I ran PET-OMat-S calculations in UPET 0.3.1 for 8 crystals of space group Fmmm, and the table gives the density and mean nearest-neighbour distance that came out of them. The mean atomic mass is given by the formula and does not depend on the calculations. These calculations cannot tell us whether every one of these crystals can actually be made. Some are known only on paper.

| crystal | density (g/cm³) | mean nearest-neighbour distance (Å) | mean atomic mass (u) |
|---|---|---|---|
| InTlAsI | 6.5 | 2.9871 | 130.3 |
| InTlAsBr | 6.4 | 2.9057 | 118.5 |
| InTlAsCl | 6.0 | 2.8527 | 107.4 |
| BaPd2As2 | 7.7 | 2.7760 | 100.0 |
| GeSn | 6.6 | 2.7209 | 95.7 |
| Al | 2.4 | 2.6748 | 27.0 |
| Fe3Ni2 | 8.4 | 2.4442 | 57.0 |
| Nd2PtO4 | 8.7 | 2.0994 | 78.2 |

The largest mean nearest-neighbour distance in the table belongs to InTlAsI, at 2.9871 Å, and the smallest to Nd2PtO4, at 2.0994 Å. As a tendency, the mean atomic mass and the mean nearest-neighbour distance rise together in this table. Nd2PtO4 and Al go against this: with 78.2 u against 27.0 u, Nd2PtO4 has the higher mean atomic mass, while its mean nearest-neighbour distance (2.0994 Å) is smaller than that of Al (2.6748 Å). For InTlAsCl 2.8527 Å, InTlAsBr 2.9057 Å, InTlAsI 2.9871 Å, where one element is replaced by the next heavier member of its group, the mean nearest-neighbour distance goes up every time.